For this part of the report we calculated the volume per atom and density of 7 crystals of four elements using PBE+D3(BJ) in VASP, and the results are collected in the table. The mean atomic mass in the table is not a calculated result, since it follows directly from the formula.

```
crystal     structure  volume per atom (Å³)  density (g/cm³)  mean atomic mass (u)
GaB3AsN3           Cm                 12.00              3.8                  27.4
Ga2CdSnO6       P-3m1                 12.45              6.2                  46.7
Zn2GeSnN4          Pc                 12.63              6.2                  47.3
PdPtTe2Se2         Pm                 21.63              9.1                 119.1
In4TeSeS2        P3m1                 29.06              5.2                  91.2
In4TeSe2S          Pm                 30.29              5.3                  97.1
BiSbTe2Se      P2_1/m                 30.76              7.2                 133.0
```

Crystals with a higher density mostly also have a higher mean atomic mass. One case that goes against this is Ga2CdSnO6 compared with In4TeSeS2. With a density of 6.2 g/cm³ against 5.2 g/cm³, Ga2CdSnO6 has the higher density, but its mean atomic mass of 46.7 u is lower than the 91.2 u of In4TeSeS2.

Even though the atoms of In4TeSeS2 are heavier, In4TeSeS2 is less dense than Ga2CdSnO6. This is because each atom takes up more room, 29.06 Å³ against 12.45 Å³, and density is mean atomic mass divided by volume per atom. Looking at the density, the two ends are PdPtTe2Se2 (9.1 g/cm³) and GaB3AsN3 (3.8 g/cm³).